### Band gap and lattice parameter c of crystals of space group C2/m that contain selenium

For 8 crystals of space group C2/m that contain selenium, I calculated band gap and lattice parameter c with AM05 in SIESTA 5.4.2, and the table collects them.

```
crystal	band gap (eV)	c (Å)
Pb4Te2SeS	0.6	7.669
TlBiSeS	0.3	7.269
TlBiTeSe	0.3	7.576
TiTlPSe5	0.8	6.796
Zn4Te2SeS	0.0	6.545
Sn4Te2SeS	0.0	7.496
Mg4Te2SeS	0.5	6.939
Ge4Te2SeS	0.2	7.021
```

There's no obvious connection between band gap and lattice parameter c in these numbers. Each heavier member of the group gives a larger value of lattice parameter c: Ge4Te2SeS 7.021 Å, Sn4Te2SeS 7.496 Å, Pb4Te2SeS 7.669 Å. Of all entries, Pb4Te2SeS shows the largest lattice parameter c, 7.669 Å, and Zn4Te2SeS the smallest, 6.545 Å.